For 12 crystals that contain oxygen, the band gaps were calculated with PBE, using VASP 6.6.1. The values are given in the table below. The geometries were taken from an earlier relaxation with PBEsol. The mean atomic mass is included for reference. It is obtained from the formula, not from the calculations.

\begin{tabular}{lrrr}
\hline
crystal & structure & band gap (eV) & mean atomic mass (u) \\
\hline
HfSi3O8 & P3m1 & 4.5 & 32.6 \\
YTaO4 & Pmn2\_1 & 4.5 & 55.6 \\
NbAlO4 & C2/m & 3.6 & 30.6 \\
Hf3SiO8 & P2/m & 3.0 & 57.6 \\
CdCO3 & R-3c & 2.9 & 34.5 \\
ZnIn2O4 & spinel & 1.4 & 51.3 \\
Ti2SnPbO6 & P4/mmm & 1.2 & 51.8 \\
Ti2CO2 & I-4m2 & 0.9 & 27.9 \\
Cd2SnO4 & Pbam & 0.6 & 58.2 \\
CrInO3 & Pnma & 0.4 & 43.0 \\
BaTi3O6 & P4/mmm & 0.0 & 37.7 \\
InCuO2 & R3m & 0.0 & 52.6 \\
\hline
\end{tabular}

For Hf3SiO8 and Cd2SnO4, the mean atomic mass is almost equal (57.6 u and 58.2 u), while the band gap is clearly not (3.0 eV and 0.6 eV). The values of the mean atomic mass and of the band gap show no evident relation to each other in this table.

The band gaps given here were calculated with PBE and are therefore usually smaller than measured ones.